Lattice parameter a, Fermi velocity, density of states near the Fermi level and density across crystals of space group I4mm that contain copper

Here we have 6 crystals of space group I4mm that contain copper, and for each one the table lists the lattice parameter a, Fermi velocity, density of states near the Fermi level and density, which we calculated with PBE in SIESTA.

| crystal | a (Å) | mean Fermi velocity (×10⁵ m/s) | DOS within 0.2 eV of the Fermi level (states/eV per atom) | density (g/cm³) |
|---|---|---|---|---|
| AlCuRu | 3.0178 | 2.9 | 1.00 | 7.94 |
| TiAlCu | 2.8669 | 3.0 | 0.72 | 5.22 |
| TiNiCu | 3.1308 | 3.5 | 0.48 | 7.25 |
| AlNiCu | 2.9389 | 6.2 | 0.47 | 6.75 |
| AlCuSn | 3.0623 | 11.6 | 0.38 | 6.25 |
| CuAgSn | 3.5637 | 9.8 | 0.30 | 8.82 |

Now compare density with lattice parameter a: crystals with a higher density mostly have a larger lattice parameter a too. Not every crystal fits, though. AlCuRu has a density of 7.94 g/cm³ against 7.25 g/cm³ for TiNiCu, but its lattice parameter a, at 3.0178 Å, is smaller than the 3.1308 Å of TiNiCu. The lattice parameter a spans from 2.8669 Å for TiAlCu up to 3.5637 Å for CuAgSn.